A look at volume per atom and density across crystals that contain titanium

Below you'll find the volume per atom and density of 14 crystals that contain titanium. Everything was calculated in the chgnet package at the CHGNet 0.3.0 level. The mean atomic mass follows directly from the chemical formula, so no calculation was needed for it.

```
crystal     structure  volume per atom (Å³)  density (g/cm³)  mean atomic mass (u)
Sr2TiO4        I4/mmm                  14.0             4.87                  41.0
Hf2TiN3         P-3m1                  11.0            11.20                  74.5
Ti2AgSbO6          R3                  13.5             5.19                  42.1
TiW              Cmmm                  16.2            11.89                 115.9
Ti5VO10          Amm2                  11.9             3.93                  28.1
SrTiO3       P6_3/mmc                  12.7             4.80                  36.7
TiAg           P4/nmm                  17.6             7.36                  77.9
Hf4TiN5        I4/mmm                  11.3            12.20                  83.2
TiSiGe           Fdd2                  15.2             5.42                  49.5
TiPt3      Cu3Au type                  15.4            17.04                 158.3
TiNiSi           Pnma                  13.3             5.62                  44.9
Ti4O5            I4/m                  10.3             4.86                  30.2
TiSi3O8            P3                  18.0             2.00                  21.7
BaTiO3           P4mm                  13.4             5.76                  46.6
```

Sorting by mean atomic mass doesn't put volume per atom in any recognisable order here. The range of volume per atom runs from 10.3 Å³ for Ti4O5 up to 18.0 Å³ for TiSi3O8. Averaged over the 3 crystals that contain silicon, volume per atom comes to 15.5 Å³. For all the others it's 13.4 Å³.